This table gives the band gaps of 6 crystals that contain caesium, as obtained from mBJ calculations carried out in VASP 6.6.1. Before these calculations, the structures were relaxed with a different method, PBEsol. The mean atomic mass in the table is not a result of the calculations. It follows directly from the chemical formula.

```
crystal	structure	mean atomic mass (u)	band gap (eV)
CsSeCN	Pnma	59.5	4.6
CsH	rock salt	67.0	4.3
Cs2Sn2Pb2O7	P-3	79.2	3.9
CsKMg2F6	Fm-3m	33.5	10.1
Cs2SnI6	Fm-3m	127.3	0.6
CsBe2BO3F2	R32	27.5	9.4
```

The band gap is largest for CsKMg2F6 (10.1 eV) and smallest for Cs2SnI6 (0.6 eV). In most cases, a larger band gap goes together with a lower mean atomic mass. A comparison of CsKMg2F6 with CsBe2BO3F2 runs against this tendency: CsKMg2F6 has a larger band gap (10.1 eV against 9.4 eV), and yet its mean atomic mass, 33.5 u, is higher than the 27.5 u of CsBe2BO3F2.